## Computed ionisation energy, electron affinity and minimum direct gap for a set of films with (0001) faces

What follows is a table of 11 films with (0001) faces together with their ionisation energy, electron affinity and minimum direct gap, each value calculated with HSE06@PBE in GPAW. The geometries entering the workflow had already been relaxed using PBE, not the method of the property calculations.

| crystal | crystal structure | film | ionisation energy (eV) | electron affinity (eV) | minimum direct gap (eV) |
|---|---|---|---|---|---|
| K3P(0001) | P6_3/mmc | 5.1 Å | 2.49 | 1.732 | 0.9 |
| SrCd2P2(0001) | P-3m1 | 14.6 Å | 4.62 | 3.242 | 1.4 |
| Y2O3(0001) | R-3c | 15.2 Å | 4.71 | 0.969 | 3.9 |
| AlN(0001) | P6_3/mmc | 12.6 Å | 6.16 | 1.688 | 4.5 |
| MgSiO3(0001) | R-3 | 18.3 Å | 6.51 | 0.894 | 5.8 |
| La2O3(0001) | P-3m1 | 6.2 Å | 6.74 | 1.348 | 5.5 |
| MgGeO3(0001) | R-3 | 18.6 Å | 7.15 | 1.830 | 5.4 |
| Al2O3(0001) | R-3c | 8.7 Å | 7.85 | 1.483 | 6.4 |
| AlGaO3(0001) | R-3 | 13.4 Å | 7.87 | 2.596 | 5.3 |
| LiTaO3(0001) | R-3 | 19.3 Å | 7.95 | 1.655 | 6.3 |
| SiO2(0001) | P3_121 | 11.0 Å | 9.77 | 4.220 | 5.6 |

In general, a higher ionisation energy goes along with a larger minimum direct gap in these crystals, with some exceptions. The comparison between AlGaO3(0001) and MgSiO3(0001) departs from this pattern, since AlGaO3(0001) has the higher ionisation energy, 7.87 eV against 6.51 eV, while its minimum direct gap is smaller, 5.3 eV against 5.8 eV.

For SrCd2P2(0001) and Y2O3(0001), the ionisation energy is almost equal, at 4.62 eV and 4.71 eV, whereas the minimum direct gap is clearly different, at 1.4 eV and 3.9 eV. Of the crystals in the table, Al2O3(0001) has the largest minimum direct gap, at 6.4 eV, and K3P(0001) the smallest minimum direct gap, at 0.9 eV. A mean minimum direct gap of 5.5 eV is found for the 8 crystals that contain oxygen, and one of 2.3 eV for the remaining crystals.